On the maximum atomic spin moment and maximum gap near the Fermi level of point defects in crystals that contain calcium

The following table gives calculated values of the maximum atomic spin moment and maximum gap near the Fermi level for 6 point defects in crystals that contain calcium. All calculations were carried out with LDA in VASP 6.6.1. Before these calculations, the structures had been relaxed with a different method, PBEsol.

| crystal | crystal structure | defect | max. spin moment of an atom (μB) | max. gap near the Fermi level (eV) |
|---|---|---|---|---|
| CaBrF | P4/nmm | Br vacancy, cell of 23 atoms | 0.07 | 3.46 |
| Sr3CaSe4 | Pm-3m | Ag-doped, cell of 32 atoms | 0.16 | 1.79 |
| CaS | rock salt | 6.25% P | 0.24 | 1.63 |
| CaMgAsI | Pmm2 | Ge-doped, cell of 32 atoms | 0.26 | 0.33 |
| CaCO3 | R-3c | Li interstitial, cell of 41 atoms | 0.28 | 2.84 |
| Ca3SiO5 | R3m | N-doped, cell of 27 atoms | 0.44 | 3.38 |

The values of the maximum atomic spin moment spanned the range between the Br vacancy in CaBrF, with 0.07 μB, and N-doped Ca3SiO5, with 0.44 μB. The maximum atomic spin moment and the maximum gap near the Fermi level did not show any clear connection here.